Using SIESTA 5.4.2 with WC, we computed ionisation energy and minimum direct gap for 14 films with (110) faces. The values follow. All crystal structures had been relaxed with PBE before these calculations.

\begin{tabular}{lrrrr}
\hline
crystal & crystal structure & film & ionisation energy (eV) & minimum direct gap (eV) \\
\hline
HfReTe2S2(110) & Imm2 & 10.5 Å & 4.59 & 0.21 \\
HfTiNi2Sn2(110) & Pmn2\_1 & 3.8 Å & 4.15 & 0.23 \\
SiGe(110) & zinc blende & 21.8 Å, H-capped & 4.38 & 0.82 \\
PbSe(110) & rock salt & 13.2 Å & 4.61 & 0.94 \\
CaMgGe(110) & half-Heusler & 4.8 Å & 2.81 & 0.96 \\
SiGeSn2(110) & Imm2 & 8.3 Å, H-capped & 4.79 & 1.11 \\
HfSnS4(110) & I4\_1/a & 4.4 Å & 5.81 & 1.24 \\
AlP(110) & zinc blende & 13.6 Å & 5.51 & 1.32 \\
Ba2ZnMoO6(110) & Fm-3m & 11.6 Å & 5.31 & 1.89 \\
SiSe2(110) & I-42d & 10.6 Å & 6.11 & 1.97 \\
SnC(110) & zinc blende & 7.2 Å, H-capped & 4.55 & 2.22 \\
Y2Si2SeO6(110) & – & 11 Å, Se at the surface & 6.40 & 4.11 \\
Y2Si2O7(110) & – & 11 Å, O at the surface & 6.21 & 4.33 \\
Y2Si2SO6(110) & – & 11 Å, S at the surface & 6.49 & 4.38 \\
\hline
\end{tabular}

Y2Si2SO6(110) shows the largest minimum direct gap here (4.38 eV), while HfReTe2S2(110) shows the smallest (0.21 eV). A larger minimum direct gap mostly goes with a higher ionisation energy. Compared with HfReTe2S2(110), CaMgGe(110) has a larger minimum direct gap (0.96 eV, 0.21 eV) and still a lower ionisation energy (2.81 eV, 4.59 eV). In a further exception, the minimum direct gap of SnC(110) is larger than that of HfSnS4(110), 2.22 eV against 1.24 eV, while its ionisation energy is lower, 4.55 eV against 5.81 eV. The 3 crystals that contain yttrium have a mean minimum direct gap of 4.27 eV, the others one of 1.17 eV.